Films with (110) faces and their calculated mean nearest-neighbour distance, surface energy and density of states near the Fermi level

Calculations with PBEsol in GPAW give the mean nearest-neighbour distance, surface energy and density of states near the Fermi level for the 14 films with (110) faces in the table below.

```
crystal,crystal structure,film,mean nearest-neighbour distance (Å),surface energy (J/m²),DOS within 0.2 eV of the Fermi level (states/eV per atom)
YAuPb(110),half-Heusler,9.5 Å,2.87,1.2,0.5
MnPt(110),P4/mmm,10.1 Å,2.64,2.1,0.7
Li2GaAu(110),F-43m,8.7 Å,2.61,0.9,0.3
WMo(110),Cmme,6.4 Å,2.60,3.7,1.0
CoPt(110),P4/mmm,5.6 Å,2.59,2.6,1.7
ScP(110),rock salt,9.3 Å,2.58,1.8,0.3
Li2ZnGe(110),F-43m,8.6 Å,2.56,0.7,0.1
ScS(110),rock salt,14.6 Å,2.53,1.2,0.6
Fe3Sn(110),Fm-3m,8.4 Å,2.49,1.7,0.9
ZnRu2Si(110),P4/mmm,4.1 Å,2.49,2.3,1.4
Cu(110),fcc,8.9 Å,2.47,1.9,0.3
NbS2(110),rutile,8.5 Å,2.36,0.4,0.7
CoSi2(110),fluorite,3.8 Å,2.27,1.9,0.6
IrO2(110),Pa-3,3.4 Å,1.88,2.0,0.3
```

The mean nearest-neighbour distance and the density of states near the Fermi level do not appear to be related in any clear way here. The mean nearest-neighbour distance is largest for YAuPb(110), at 2.87 Å, and smallest for IrO2(110), at 1.88 Å.